Calculated elastic constant C33, shear modulus and elastic constant C12 for crystals of space group I-4m2

The elastic constant C33, shear modulus and elastic constant C12 below were calculated for 9 crystals of space group I-4m2 with PET-OMat-S, using UPET 0.3.1.

```json
[
  {"crystal": "Ga2TlSb3", "C33 (GPa)": 53, "shear modulus (GPa)": 20, "C12 (GPa)": 17.0},
  {"crystal": "Hg3SeS2", "C33 (GPa)": 58, "shear modulus (GPa)": 16, "C12 (GPa)": 24.2},
  {"crystal": "Mg5TeS4", "C33 (GPa)": 60, "shear modulus (GPa)": 17, "C12 (GPa)": 27.8},
  {"crystal": "AlGa2P2N", "C33 (GPa)": 144, "shear modulus (GPa)": 57, "C12 (GPa)": 35.4},
  {"crystal": "CaCoNiSi2", "C33 (GPa)": 177, "shear modulus (GPa)": 59, "C12 (GPa)": 45.2},
  {"crystal": "BaNbMnAs2", "C33 (GPa)": 77, "shear modulus (GPa)": 28, "C12 (GPa)": 51.8},
  {"crystal": "CdCo4O5", "C33 (GPa)": 119, "shear modulus (GPa)": 27, "C12 (GPa)": 76.7},
  {"crystal": "ZrTaCoSi2", "C33 (GPa)": 301, "shear modulus (GPa)": 54, "C12 (GPa)": 144.6},
  {"crystal": "Fe2CoNi", "C33 (GPa)": 189, "shear modulus (GPa)": 42, "C12 (GPa)": 188.3}
]
```

On the whole, the shear modulus is higher where the elastic constant C33 is higher. ZrTaCoSi2 goes against this: its elastic constant C33 is higher than that of CaCoNiSi2 (301 GPa against 177 GPa), yet its shear modulus is lower (54 GPa against 59 GPa). Fe2CoNi and AlGa2P2N are another exception: Fe2CoNi has the higher elastic constant C33 (189 GPa against 144 GPa), but its shear modulus is lower (42 GPa against 57 GPa). CaCoNiSi2 tops the table in shear modulus with 59 GPa, while Hg3SeS2 is at the bottom with 16 GPa. Averaged over the 4 crystals that contain cobalt, the shear modulus is 46 GPa. For the others it is 28 GPa.

These calculations say nothing about whether each crystal can be made, and some of them have only been proposed on paper.